# Net spin moments per atom for crystals that contain phosphorus

For 8 crystals that contain phosphorus I ran LDA calculations in VASP 6.6.1. The table shows the resulting net spin moments per atom. The crystal structures come from a prior PBEsol relaxation. The average atomic mass is fixed by the formula, so it doesn't depend on the calculations.

```
crystal    structure  net moment per atom (μB)  mean atomic mass (u)
CsMnP         P4/nmm                     0.521                    73
MnFeP         P4/nmm                     0.000                    47
Cu2P2O7         C2/m                     0.145                    27
SrCo2P2       I4/mmm                     0.109                    53
Mn3WAs2P2         Pm                     0.624                    70
MnCrP2          Pnnm                     0.086                    42
MnNiB2P2          Pm                     0.273                    33
MnFe4B2P      I4/mcm                     0.758                    41
```

I can't see any clear relation between the net spin moment per atom and the mean atomic mass in this table. The net spin moment per atom ranges from 0.000 μB for MnFeP up to 0.758 μB for MnFe4B2P.